# Net spin moments per atom calculated for crystals that contain selenium

We calculated the net spin moments per atom of 6 crystals that contain selenium with r2SCAN in VASP 6.6.1. The results are collected in the table. The geometries were taken from an earlier relaxation with PBEsol. Unlike the other columns, the mean atomic mass requires no calculation beyond the formula.

| crystal | structure | mean atomic mass (u) | net moment per atom (μB) |
|---|---|---|---|
| Gd2SeO2 | I4/mmm | 85.1 | 2.800 |
| GdNbSe4 | C2/c | 94.3 | 1.166 |
| NaVSe2 | R-3m | 58.0 | 0.500 |
| Sr2NiMoSe6 | Fm-3m | 80.4 | 0.240 |
| Mn2SeS | P-6m2 | 55.2 | 0.000 |
| MnSe | rock salt | 67.0 | 0.000 |

As a tendency, the mean atomic mass is higher for the crystals with a larger net spin moment per atom. Gd2SeO2 and GdNbSe4 run against this tendency. The net spin moment per atom is 2.800 μB for Gd2SeO2 and 1.166 μB for GdNbSe4, but the mean atomic mass of Gd2SeO2, 85.1 u, is lower than that of GdNbSe4, 94.3 u.